# Work function and density of states near the Fermi level for a set of films that contain scandium

The table below lists the work function and density of states near the Fermi level of 10 films that contain scandium, all calculated with PBE in Quantum ESPRESSO. Before these calculations, the structures were relaxed using PBEsol, which is not the method used for the values here.

```
crystal          crystal structure                     film  work function (eV)  DOS within 0.2 eV of the Fermi level (states/eV per atom)
ScTaB2(110)                 Pmn2_1                    8.4 Å                3.75                                                       0.52
Sc2Pt3Si2(010)                   –   9 Å, Sc at the surface                3.75                                                       0.48
Sc2ZnPt(110)               Heusler                    9.3 Å                3.65                                                       0.76
ScAg(110)                CsCl type                    9.6 Å                3.61                                                       1.06
La2ScAg3(110)                    –   7 Å, La at the surface                2.68                                                       1.22
ScSi(100)                     Cmcm                    7.9 Å                3.97                                                       0.95
ScHfPt3Si2(010)                  –   9 Å, Hf at the surface                4.21                                                       0.39
LaScAg2(110)                     –  10 Å, La at the surface                2.59                                                       1.16
ScMn2Se3(001)                    –   8 Å, Mn at the surface                4.02                                                       0.38
ScPb2Se3(001)                    –   8 Å, Pb at the surface                3.10                                                       0.52
```

As a general trend, a crystal with a higher density of states near the Fermi level tends to have a smaller work function. One case running against this is ScSi(100), whose density of states near the Fermi level (0.95 states/eV per atom) exceeds that of ScPb2Se3(001) (0.52 states/eV per atom) while its work function (3.97 eV) is larger than that of ScPb2Se3(001) (3.10 eV). If we separate out the 3 crystals that contain silver, their mean density of states near the Fermi level comes to 1.15 states/eV per atom, compared with 0.57 states/eV per atom for the rest.